For 18 crystals that contain arsenic, the minimum optical phonon frequency and mean nearest-neighbour distance listed here were calculated with PBEsol, using GPAW 26.7.0.

\begin{tabular}{lrr}
\hline
crystal & min. optical phonon at Γ (cm⁻¹) & mean nearest-neighbour distance (Å) \\
\hline
PbAs (WC type) & 31.41 & 3.236 \\
Ca3Ag3AsP2 (P-62m) & 83.13 & 2.742 \\
TlAsS2 (R-3m) & 46.51 & 2.706 \\
CdSnAs2 (I-42d) & 40.56 & 2.624 \\
In2AsP (R3m) & 45.96 & 2.566 \\
In4AsP3 (I-42m) & 59.56 & 2.552 \\
LaAlAsP (P3m1) & 24.66 & 2.549 \\
Mg2AsCl (P3m1) & 71.73 & 2.533 \\
GaIn2As3 (Imm2) & 51.59 & 2.521 \\
Al2SbAs (Pmn2\_1) & 58.07 & 2.509 \\
LiAsSe2 (C2/m) & 67.83 & 2.493 \\
SrFe2As2 (I4/mmm) & 120.00 & 2.483 \\
GaAl3As4 (Amm2) & 60.78 & 2.461 \\
Al2InAs2P (I-4m2) & 62.64 & 2.458 \\
CaFe2As2 (I4/mmm) & 155.37 & 2.456 \\
CaBe2As2 (P-3m1) & 84.98 & 2.438 \\
Al4AsP3 (Cm) & 85.72 & 2.381 \\
B4Sb2AsP (I-42m) & 162.88 & 2.067 \\
\hline
\end{tabular}

In general, a higher minimum optical phonon frequency goes with a smaller mean nearest-neighbour distance, though not in every case. Against this tendency, Ca3Ag3AsP2 has a higher minimum optical phonon frequency than GaIn2As3 (83.13 cm⁻¹ against 51.59 cm⁻¹) but a larger mean nearest-neighbour distance (2.742 Å against 2.521 Å). Averaged over the 3 crystals that contain calcium, the minimum optical phonon frequency comes to 107.83 cm⁻¹, while the others average 65.99 cm⁻¹. With 162.88 cm⁻¹, B4Sb2AsP has the highest minimum optical phonon frequency in the table, and LaAlAsP has the lowest, at 24.66 cm⁻¹.